Computed lattice parameter b, volume per atom and band gap for crystals of space group C2/m that contain chlorine

Using PBE as implemented in SIESTA 5.4.2, we computed the lattice parameter b, volume per atom and band gap of 8 crystals of space group C2/m that contain chlorine. The table below summarizes these values.

| crystal | b (Å) | volume per atom (Å³) | band gap (eV) |
|---|---|---|---|
| Cs2BrCl | 5.066 | 46.2 | 4.5 |
| Y2Cl3 | 3.844 | 27.5 | 0.8 |
| Cu2Ag3Cl5 | 4.239 | 22.3 | 0.7 |
| Li2Cu2AgCl5 | 4.154 | 21.7 | 1.2 |
| Li3Cu2Cl5 | 4.002 | 20.0 | 1.8 |
| Bi4PClO4 | 3.922 | 19.7 | 0.3 |
| Sb4PClO4 | 3.789 | 18.2 | 0.0 |
| Li4BrCl3 | 3.709 | 18.1 | 5.5 |

The values of the volume per atom span from 18.1 Å³, found for Li4BrCl3, to 46.2 Å³, found for Cs2BrCl. There is a broad tendency for the volume per atom to be larger in crystals whose lattice parameter b is larger. Compare Li2Cu2AgCl5 with Y2Cl3. The lattice parameter b is larger for Li2Cu2AgCl5 (4.154 Å against 3.844 Å), but the volume per atom of Li2Cu2AgCl5 is smaller (21.7 Å³ against 27.5 Å³).